# Calculated density and volume per atom of crystals that contain sulfur

I've put the density and volume per atom of 13 crystals that contain sulfur into the table below. The figures come from LDA calculations run in CP2K 2026.2. Just to be clear, the mean atomic masses are not computed results but are simply derived from the formulae.

| crystal | structure | density (g/cm³) | mean atomic mass (u) | volume per atom (Å³) |
|---|---|---|---|---|
| SnPbSeS | C2 | 7.163 | 109 | 25.32 |
| Cd3Hg2Te3S2 | Cm | 6.633 | 119 | 29.67 |
| SnPbCS | R3m | 6.575 | 92 | 23.36 |
| Ga2Te2S | R3m | 6.107 | 85 | 23.21 |
| Sn5TeSe2S2 | Imm2 | 6.094 | 94 | 25.70 |
| GeSnSb4Te2S6 | Cm | 5.443 | 80 | 24.53 |
| Ga8Se7S | P3m1 | 5.088 | 71 | 23.31 |
| AlBiS3 | P3m1 | 4.803 | 66 | 22.97 |
| MnCdS2 | R3m | 4.316 | 58 | 22.26 |
| MnZnS2 | R3m | 3.932 | 46 | 19.47 |
| Al4Se3S3 | P2/m | 3.747 | 44 | 19.54 |
| Mg4Te2SeS | Pmm2 | 3.399 | 58 | 28.30 |
| MgMnS2 | R3m | 2.784 | 36 | 21.38 |

Of all the crystals here, Cd3Hg2Te3S2 has the largest volume per atom (29.67 Å³) and MnZnS2 the smallest (19.47 Å³). The table suggests that the volume per atom tends to be larger in crystals whose mean atomic mass is higher, at least as a rule. Take Ga2Te2S and Mg4Te2SeS, which do not fit: the mean atomic mass of Ga2Te2S is higher (85 u, against 58 u for Mg4Te2SeS), whilst its volume per atom is smaller (23.21 Å³, against 28.30 Å³). If you take the 5 crystals that contain tellurium, their mean volume per atom comes to 26.28 Å³, against 22.20 Å³ for the remainder.

These results don't show whether each crystal can be made, and a few of them have only ever existed on paper.